### Mean nearest-neighbour distance and surface energy of films with (110) faces

Calculated values of mean nearest-neighbour distance and surface energy for 11 films with (110) faces follow. Method: PET-OMat-S. Program: UPET.

```
crystal       crystal structure    film  mean nearest-neighbour distance (Å)  surface energy (J/m²)
SiSnC2(110)               I-42d   5.0 Å                               1.8439                  2.042
LaVO4(110)             I4_1/amd  10.5 Å                               1.8569                  0.608
GeO2(110)                rutile   9.4 Å                               1.8714                  0.901
BaLi4N2(110)           I4_1/amd   5.5 Å                               1.9933                  0.828
MnNi(110)             CsCl type   8.1 Å                               2.4674                  1.797
TiNbSi4(110)               F222   4.1 Å                               2.4875                  1.720
Re2W5(110)                 C2/m   4.3 Å                               2.5122                  3.070
Li3As(110)                Fm-3m  15.2 Å                               2.5766                  0.660
TiNbRu2(110)             P4/mmm   6.5 Å                               2.6592                  2.277
Mo(110)                     bcc  17.9 Å                               2.6942                  2.776
LiMg(110)             CsCl type  19.4 Å                               2.9392                  0.614
```

The mean nearest-neighbour distance ranges from 1.8439 Å for SiSnC2(110) to 2.9392 Å for LiMg(110). Across these crystals, mean nearest-neighbour distance and surface energy vary without a clear connection.